# Table of band gap and density, crystals of space group P-4m2

The table lists 7 crystals of space group P-4m2 with their band gap and density, calculated with AM05 in SIESTA.

| crystal | band gap (eV) | density (g/cm³) |
|---|---|---|
| SiGePb2O8 | 0.0 | 3.36 |
| Al2SbP | 0.6 | 3.44 |
| Ga2SbP | 0.2 | 4.92 |
| TiGeO4 | 1.7 | 5.21 |
| In2SbP | 0.0 | 5.21 |
| Cd2SeS | 0.9 | 5.29 |
| SiGe2Pb | 0.0 | 5.97 |

In this set, the density and the band gap appear unrelated. SiGe2Pb has the highest density (5.97 g/cm³) and SiGePb2O8 the lowest density (3.36 g/cm³). For TiGeO4 and Cd2SeS, the densities nearly coincide at 5.21 g/cm³ and 5.29 g/cm³, whereas the band gap is 1.7 eV for TiGeO4 and 0.9 eV for Cd2SeS. With only one element changing down its group, the density increases throughout: Al2SbP 3.44 g/cm³, Ga2SbP 4.92 g/cm³, In2SbP 5.21 g/cm³. Measured band gaps are usually larger than those calculated with AM05.